For 16 crystals of three elements, PBEsol calculations in VASP 6.6.1 yield the lattice thermal conductivity at 300 K, shear modulus, formation energy and elastic constant C44 shown in the table.

```json
[
  {"crystal": "GaAlN2", "structure": "P4/mmm", "lattice thermal conductivity at 300 K (W/(m K))": 25.1, "shear modulus (GPa)": 183.37, "formation energy (eV/atom)": -0.768, "C44 (GPa)": 254.33},
  {"crystal": "GaB2P3", "structure": "I-4m2", "lattice thermal conductivity at 300 K (W/(m K))": 80.4, "shear modulus (GPa)": 101.01, "formation energy (eV/atom)": -0.239, "C44 (GPa)": 114.03},
  {"crystal": "TiNiGe", "structure": "half-Heusler", "lattice thermal conductivity at 300 K (W/(m K))": 24.5, "shear modulus (GPa)": 90.43, "formation energy (eV/atom)": -0.743, "C44 (GPa)": 99.96},
  {"crystal": "CaMgO2", "structure": "R-3m", "lattice thermal conductivity at 300 K (W/(m K))": 15.0, "shear modulus (GPa)": 86.74, "formation energy (eV/atom)": -2.865, "C44 (GPa)": 89.77},
  {"crystal": "KScO2", "structure": "R-3m", "lattice thermal conductivity at 300 K (W/(m K))": 9.2, "shear modulus (GPa)": 67.49, "formation energy (eV/atom)": -2.862, "C44 (GPa)": 48.69},
  {"crystal": "Ga3AsP2", "structure": "P3m1", "lattice thermal conductivity at 300 K (W/(m K))": 38.2, "shear modulus (GPa)": 49.79, "formation energy (eV/atom)": -0.367, "C44 (GPa)": 44.05},
  {"crystal": "LiMgP", "structure": "half-Heusler", "lattice thermal conductivity at 300 K (W/(m K))": 11.0, "shear modulus (GPa)": 43.35, "formation energy (eV/atom)": -0.765, "C44 (GPa)": 43.48},
  {"crystal": "GaAl3As4", "structure": "P-43m", "lattice thermal conductivity at 300 K (W/(m K))": 38.7, "shear modulus (GPa)": 40.17, "formation energy (eV/atom)": -0.401, "C44 (GPa)": 51.99},
  {"crystal": "Sr2BrN", "structure": "R-3m", "lattice thermal conductivity at 300 K (W/(m K))": 3.2, "shear modulus (GPa)": 30.10, "formation energy (eV/atom)": -1.433, "C44 (GPa)": 28.42},
  {"crystal": "K2MgF4", "structure": "I4/mmm", "lattice thermal conductivity at 300 K (W/(m K))": 3.2, "shear modulus (GPa)": 27.93, "formation energy (eV/atom)": -3.156, "C44 (GPa)": 20.35},
  {"crystal": "In3SbP2", "structure": "I-4m2", "lattice thermal conductivity at 300 K (W/(m K))": 12.2, "shear modulus (GPa)": 26.17, "formation energy (eV/atom)": -0.114, "C44 (GPa)": 33.78},
  {"crystal": "RbLuSe2", "structure": "R-3m", "lattice thermal conductivity at 300 K (W/(m K))": 2.9, "shear modulus (GPa)": 25.64, "formation energy (eV/atom)": -1.684, "C44 (GPa)": 26.40},
  {"crystal": "Mg3HgS4", "structure": "P-4m2", "lattice thermal conductivity at 300 K (W/(m K))": 3.9, "shear modulus (GPa)": 17.31, "formation energy (eV/atom)": -1.098, "C44 (GPa)": 26.27},
  {"crystal": "CsCdP", "structure": "P4/nmm", "lattice thermal conductivity at 300 K (W/(m K))": 2.3, "shear modulus (GPa)": 16.27, "formation energy (eV/atom)": -0.361, "C44 (GPa)": 12.74},
  {"crystal": "AlPSe4", "structure": "I-4", "lattice thermal conductivity at 300 K (W/(m K))": 2.0, "shear modulus (GPa)": 13.87, "formation energy (eV/atom)": -0.353, "C44 (GPa)": 23.49},
  {"crystal": "K2PtCl4", "structure": "P4/mmm", "lattice thermal conductivity at 300 K (W/(m K))": 0.6, "shear modulus (GPa)": 8.24, "formation energy (eV/atom)": -1.375, "C44 (GPa)": 7.37}
]
```

- Crystals with a higher lattice thermal conductivity at 300 K mostly have a higher elastic constant C44 as well.
- The trend fails for Ga3AsP2 against CaMgO2: Ga3AsP2 leads in lattice thermal conductivity at 300 K (38.2 W/(m K) against 15.0 W/(m K)), but its elastic constant C44 is lower (44.05 GPa against 89.77 GPa).
- Averaged over the 4 crystals that contain gallium, the lattice thermal conductivity at 300 K is 45.6 W/(m K). The other crystals average 7.5 W/(m K).